## Young's modulus, density, transverse speed of sound and Poisson's ratio calculated for crystals of two elements

The following table reports calculated Young's modulus, density, transverse speed of sound and Poisson's ratio for 9 crystals of two elements, obtained with SevenNet-l3i5 in SevenNet.

```
crystal             Young's modulus (GPa)  density (g/cm³)  transverse speed of sound (km/s)  Poisson's ratio
MnFe6 (C2/m)                          259              8.6                              3.34            0.357
Co2Ir (P-3m1)                         295             13.9                              2.84            0.318
AlNi (CsCl type)                      124              5.9                              2.76            0.373
CoCu (P-3m1)                          150              8.9                              2.48            0.376
Fe3Sb (Cu3Au type)                    102              8.8                              2.06            0.372
CuO (P4_2/mmc)                         64              5.9                              1.94            0.424
PtW (Pmma)                            204             20.2                              1.91            0.385
Sr3Ca5 (I4/mmm)                        16              2.0                              1.75            0.304
Cu2S (Cmcm)                            35              5.3                              1.57            0.355
```

In general, the Young's modulus increases with the density, so that a higher density mostly goes along with a higher Young's modulus. This trend is not without exceptions. CoCu has a higher density than MnFe6 (8.9 g/cm³ against 8.6 g/cm³), yet its Young's modulus is lower (150 GPa against 259 GPa). Of all entries, the density is highest for PtW, at 20.2 g/cm³, and lowest for Sr3Ca5, at 2.0 g/cm³.